On the maximum shift of a host atom and defect formation energy of point defects in crystals that contain tungsten

Each of the 11 point defects in crystals that contain tungsten in the table has been treated with PBE+D3(BJ) in GPAW, and the maximum shift of a host atom and defect formation energy given there are the results of these calculations.

| crystal | crystal structure | defect | max. shift of a host atom (Å) | defect formation energy (eV) |
|---|---|---|---|---|
| TaWMo2S8 | Pmm2 | Ta-on-Mo antisite (site 1 of 2), cell of 24 atoms | 0.0 | -0.457 |
| WMoS4 | R3m | Mo vacancy, cell of 23 atoms | 0.0 | 6.903 |
| NbWSe2S2 | P3m1 | S vacancy (next to 3 W), cell of 23 atoms | 0.0 | 3.926 |
| W4Se3S5 | P3m1 | S vacancy (site 1 of 5), cell of 35 atoms | 0.0 | 3.576 |
| WMoSe2S2 | P-6m2 | Mo vacancy, cell of 23 atoms | 0.0 | 6.812 |
| TaW3SeS7 | P3m1 | S-on-W antisite (site 1 of 3), cell of 36 atoms | 0.1 | 5.366 |
| WSeS | P-3m1 | W vacancy, cell of 23 atoms | 0.1 | 5.362 |
| WTeS | P-3m1 | Te vacancy, −2.25% biaxial strain in the (0001) plane, cell of 23 atoms | 0.1 | 1.744 |
| W2Se3S | P-6m2 | F interstitial, cell of 37 atoms | 0.2 | 1.256 |
| WMoO4 | P-6m2 | W interstitial, cell of 25 atoms | 0.2 | 7.034 |
| W4TeS7 | P3m1 | W vacancy (site 3 of 4), cell of 35 atoms | 0.3 | 5.963 |

Within this set, the W interstitial in WMoO4 shows the highest defect formation energy and the Ta-on-Mo antisite in TaWMo2S8 the lowest. Across these crystals, maximum shift of a host atom and defect formation energy appear to vary independently of one another. Between the Mo vacancy in WMoS4 and the W interstitial in WMoO4, the defect formation energy hardly differs (6.903 eV compared with 7.034 eV), while the maximum shift of a host atom differs markedly (0.0 Å compared with 0.2 Å). Each defect is taken as neutral, and its energy is stated for atoms exchanged with the pure elements.